# Computed Young's modulus and bulk modulus for crystals of space group P2_1/c

Below are 9 crystals of space group P2_1/c. The columns give their Young's modulus and bulk modulus. These values come from MACE-MPA-0 calculations in MACE. Mean atomic mass is taken from the formula. It is not part of the computed results. These results do not tell us whether every crystal here can be made. Some of them exist only on paper.

```
crystal    Young's modulus (GPa)  mean atomic mass (u)  bulk modulus (GPa)
BaLa2ZrO6                 102.01                  60.2                  87
ZnAg2O2                    32.02                  62.6                  74
CaSc2ZrO6                 155.99                  31.7                 106
TaRuSe4                   133.83                  99.7                 135
NbAlO4                    259.52                  30.6                 250
ScAl2InO6                 154.63                  31.0                 127
VWO4                      179.15                  49.8                 149
PdPtGe2                   115.18                 111.7                 128
Ni2SiGe                   166.56                  54.5                 148
```

The bulk modulus ranges from 74 GPa to 250 GPa. The low end is ZnAg2O2. The high end is NbAlO4. The Young's modulus mostly grows with the bulk modulus. A few crystals may break this pattern. TaRuSe4 and CaSc2ZrO6 go against this tendency. TaRuSe4 has the higher bulk modulus, 135 GPa against 106 GPa. Yet its Young's modulus is lower, 133.83 GPa against 155.99 GPa.